We calculate volume per atom and density for 11 crystals that contain carbon with LDA, running VASP 6.6.1, and list the results below. The mean atomic mass follows from the formula of each crystal and is no output of the calculations.

<table>
<tr><th>crystal</th><th>structure</th><th>mean atomic mass (u)</th><th>volume per atom (Å³)</th><th>density (g/cm³)</th></tr>
<tr><td>TaNbC2</td><td>P4/mmm</td><td>74</td><td>10.8</td><td>11.4</td></tr>
<tr><td>SiC</td><td>R-3m</td><td>20</td><td>10.8</td><td>3.1</td></tr>
<tr><td>ZrTa3C4</td><td>Pmmm</td><td>85</td><td>11.2</td><td>12.6</td></tr>
<tr><td>Ta4GeC3</td><td>P-43m</td><td>104</td><td>15.7</td><td>11.0</td></tr>
<tr><td>ZrTaC2</td><td>P-3m1</td><td>74</td><td>11.6</td><td>10.6</td></tr>
<tr><td>HfC</td><td>zinc blende</td><td>95</td><td>15.2</td><td>10.4</td></tr>
<tr><td>RbZnCO3F</td><td>P-6m2</td><td>33</td><td>12.6</td><td>4.3</td></tr>
<tr><td>Zr4Hf2C3N3</td><td>C2/m</td><td>67</td><td>11.9</td><td>9.3</td></tr>
<tr><td>Nb6C5</td><td>C2/m</td><td>56</td><td>11.8</td><td>7.9</td></tr>
<tr><td>VMoC</td><td>I-4m2</td><td>53</td><td>11.4</td><td>7.7</td></tr>
<tr><td>Ta3Nb2WC6</td><td>P-62m</td><td>82</td><td>11.0</td><td>12.4</td></tr>
</table>

We see a general tendency for a higher mean atomic mass to go with a higher density. Compare HfC with TaNbC2: the mean atomic mass of HfC is higher (95 u against 74 u), and still its density is lower, at 10.4 g/cm³ against 11.4 g/cm³. The larger volume per atom explains why HfC is less dense than TaNbC2 despite its heavier atoms. The volume per atom is 15.2 Å³ for HfC and 10.8 Å³ for TaNbC2, and density equals mean atomic mass over volume per atom.